## Calculated minimum direct gaps of crystals that contain selenium

For 8 crystals that contain selenium, the table gives the minimum direct gaps, as calculated with PBE in GPAW. The crystal structures were relaxed beforehand with rev-vdW-DF2. The mean atomic mass follows directly from the formula and was not calculated.

```
crystal,minimum direct gap (eV),mean atomic mass (u)
Mn2P2Se3S3 (R3),1.03,50.49
GeSe (Pnma),0.89,75.80
Zr3Se5S (P3m1),0.89,77.84
Sn4SeS3 (Imm2),0.48,81.25
Sn2SeS (Pmn2_1),0.79,87.11
Zn4Te3Se (P4mm),0.58,90.41
Sb2TeSe2 (R-3m),0.18,105.81
Pb2SeS (Pmn2_1),0.31,131.36
```

Of all entries, Mn2P2Se3S3 has the largest minimum direct gap and Sb2TeSe2 the smallest: 1.03 eV and 0.18 eV. In most cases, the crystal with the larger minimum direct gap has the lower mean atomic mass. Sn2SeS and Sn4SeS3 go against this. Sn2SeS has the larger minimum direct gap (0.79 eV against 0.48 eV), yet its mean atomic mass is higher: 87.11 u against 81.25 u.